**Calculated Fermi velocity and density of states near the Fermi level of crystals that contain nickel**

This table covers 15 crystals that contain nickel. Their Fermi velocity and density of states near the Fermi level were obtained from calculations with SCAN in VASP 6.6.1. Before these calculations, the structures had been relaxed using PBEsol. The mean atomic mass is determined by the formula and is independent of the calculations.

```
crystal   structure  mean Fermi velocity (×10⁵ m/s)  mean atomic mass (u)  DOS within 0.2 eV of the Fermi level (states/eV per atom)
MnFeNi         P3m1                           2.920                 56.49                                                       1.19
NiCuRu         I4mm                           3.044                 74.44                                                       1.13
Ni2AuSb     Heusler                           5.725                109.03                                                       0.58
AlNiRuMo       P4mm                           3.874                 70.67                                                       0.70
NiMo2      fluorite                           3.556                 83.53                                                       1.25
Mn2NiCu         R3m                           2.478                 58.03                                                       1.17
FeNiPt         P3m1                           4.431                103.21                                                       0.77
AlNiCuIr       P4mm                           3.417                 85.36                                                       0.62
Fe2NiIr        P2/m                           3.202                 90.65                                                       0.87
FeCoNi         P3m1                           3.006                 57.82                                                       1.00
NiCuRu2         R3m                           3.433                 81.09                                                       1.07
Ni2SiGe        Pmm2                           6.188                 54.53                                                       0.29
MnFeNiPt       Pmmm                           3.769                 91.14                                                       0.82
Co2NiPt        Cmmm                           4.178                 92.91                                                       0.71
Hf2NiCu        Amm2                           2.351                119.80                                                       0.88
```

- A higher density of states near the Fermi level tends to go with a lower Fermi velocity, although not in every case.
- One departure from the trend concerns NiMo2 and Hf2NiCu. The density of states near the Fermi level is 1.25 states/eV per atom for NiMo2 and 0.88 states/eV per atom for Hf2NiCu, while the Fermi velocity is 3.556 ×10⁵ m/s and 2.351 ×10⁵ m/s respectively, so the Fermi velocity of NiMo2 is higher.
- The density of states near the Fermi level is highest for NiMo2, with 1.25 states/eV per atom, and lowest for Ni2SiGe, with 0.29 states/eV per atom.